The values in the table were not taken from experiment but calculated with LDA in VASP: they gave the density of states at the Fermi level, Fermi velocity and volume per atom of 7 crystals of two elements.

```
crystal  structure  DOS at the Fermi level (states/eV per atom)  mean Fermi velocity (×10⁵ m/s)  volume per atom (Å³)
VH       rock salt                                          0.8                            3.12                   7.3
HfC      rock salt                                          0.1                            5.87                  12.0
NiSi2     fluorite                                          0.3                            6.70                  12.8
ZrC      rock salt                                          0.1                            5.61                  12.6
GeSb     NiAs type                                          0.4                            8.75                  23.5
CoB           Cmcm                                          0.3                            3.45                   7.4
TiC      rock salt                                          0.2                            5.47                   9.7
```

Sorting the crystals by density of states at the Fermi level left their volume per atom values in no recognisable order. We split the table into the 3 crystals that contain carbon and the others. The mean density of states at the Fermi level was 0.1 states/eV per atom for the first group and 0.5 states/eV per atom for the second.